Table of calculated ionisation energy, mean nearest-neighbour distance and band gap: films with (11-20) faces that contain phosphorus

The table collects the calculated ionisation energy, mean nearest-neighbour distance and band gap of 8 films with (11-20) faces that contain phosphorus, obtained with r2SCAN+D3(BJ)-ATM as implemented in the unnamed code.

```
crystal	crystal structure	film	ionisation energy (eV)	mean nearest-neighbour distance (Å)	band gap (eV)
CsCd4P3(11-20)	R-3m	4.3 Å	3.336	2.6377	1.38
BP(11-20)	R-3m	6.4 Å	5.377	1.7995	0.59
In4AsP3(11-20)	P3m1	8.4 Å	5.529	2.5290	1.76
Ga2SbP(11-20)	R3m	6.2 Å	5.117	2.4154	0.32
GaIn4P5(11-20)	R3m	8.2 Å	5.481	2.4665	1.63
AlGaInP3(11-20)	P3m1	7.9 Å	5.680	2.3603	1.66
InP(11-20)	wurtzite	8.4 Å	5.609	2.5141	1.88
ZnAlPS(11-20)	R3m	13.4 Å	6.066	2.2957	2.17
```

A broad positive relation between band gap and ionisation energy is seen: the crystals with a larger band gap mostly show a higher ionisation energy. An exception to this tendency is provided by CsCd4P3(11-20) and BP(11-20): CsCd4P3(11-20) has the larger band gap of the two (1.38 eV against 0.59 eV), yet its ionisation energy (3.336 eV) is lower than that of BP(11-20) (5.377 eV). Averaged over the 4 crystals that contain indium, the band gap is 1.73 eV. For the other crystals, the average is 1.11 eV.